### Sheets that contain sulfur: calculated work function and density of states near the Fermi level

Listed below are 9 sheets that contain sulfur, each with its work function and density of states near the Fermi level as calculated with r2SCAN+rVV10 in VASP 6.6.1. The crystal structures had been relaxed with PBE+D3(BJ) before these calculations.

| crystal | form | work function (eV) | DOS within 0.2 eV of the Fermi level (states/eV per atom) |
|---|---|---|---|
| ReMo3S8 | single layer | 4.507 | 0.3 |
| Ta2ReMoS8 | 2 layers | 5.660 | 0.3 |
| HfVS4 | single layer | 6.105 | 0.3 |
| TaMoS4 | 2 layers | 6.124 | 0.4 |
| NbWS4 | single layer | 6.056 | 0.4 |
| TaS2 | 3 layers | 5.175 | 0.5 |
| ReMoS4 | single layer | 4.644 | 0.5 |
| TiMoS4 | 2 layers | 6.335 | 0.5 |
| TiTaTe2S2 | 2 layers | 4.792 | 0.5 |

Between ReMo3S8 and TiMoS4 lies the full spread in work function, from 4.507 eV to 6.335 eV. Here the work function and the density of states near the Fermi level appear to vary independently of each other.